The table below lists the mean nearest-neighbour distance, ionisation energy and minimum direct gap of 10 single layers. All values were calculated with PBEsol+D3(BJ) in GPAW.

| crystal | mean nearest-neighbour distance (Å) | ionisation energy (eV) | minimum direct gap (eV) |
|---|---|---|---|
| BSb | 2.13 | 4.56 | 0.32 |
| BP | 1.85 | 5.15 | 0.85 |
| Al2NCl | 1.94 | 5.36 | 2.53 |
| BN | 1.44 | 5.89 | 4.65 |
| GaSe | 2.44 | 5.91 | 2.42 |
| CdI2 | 2.95 | 6.16 | 2.66 |
| BiI3 | 3.06 | 6.35 | 2.66 |
| BiBr3 | 2.86 | 7.04 | 3.11 |
| CdBr2 | 2.75 | 7.08 | 3.35 |
| CdCl2 | 2.61 | 7.85 | 4.02 |

- Among these crystals, the mean nearest-neighbour distance is largest for BiI3 and smallest for BN, with values of 3.06 Å and 1.44 Å respectively.
- The table suggests a connection between mean nearest-neighbour distance and ionisation energy. Crystals with a larger mean nearest-neighbour distance usually show a higher ionisation energy as well.
- Not every crystal fits this picture. For BSb the mean nearest-neighbour distance is 2.13 Å, which is larger than the 1.44 Å of BN, but for BN the ionisation energy is 5.89 eV, and that of BSb, 4.56 eV, is lower.